The formation energies listed here for 13 crystals of four elements are calculated values (PBE+D3(BJ), GPAW 26.7.0). The mean atomic mass follows directly from each formula and is not an output of the calculations.

```
crystal	structure	mean atomic mass (u)	formation energy (eV/atom)
TaBi2SbCl2	P-6m2	132	-0.17
GaAuTeSe	P-3m1	118	-0.12
Sb4Te3Se2S	Cm	106	-0.19
HfReSe2S2	P-6m2	98	-0.70
ScCuI3Br	Cm	95	-1.20
Sc3AsTe5Se	Cm	93	-0.88
Ti2Pt3Se8S2	P-3m1	92	-0.70
NbBiSe2S2	P3m1	87	-0.45
VW3Se4S4	P-6m2	87	-0.76
Cs2Na2Br2O	I4/mmm	70	-1.46
NbWSn2S8	Cm	64	-0.53
Ti2BrN2F	Pmm2	37	-1.82
TiSiN2F2	Cmmm	24	-1.55
```

In this table, a higher formation energy usually comes with a higher mean atomic mass. The tendency fails for NbWSn2S8 compared with ScCuI3Br. Its formation energy is higher (-0.53 eV/atom against -1.20 eV/atom), but its mean atomic mass is lower (64 u against 95 u). If the table is split, the 3 crystals that contain bromine come to a mean formation energy of -1.49 eV/atom, the rest to -0.60 eV/atom. The highest formation energy belongs to GaAuTeSe, at -0.12 eV/atom, and the lowest formation energy to Ti2BrN2F, at -1.82 eV/atom.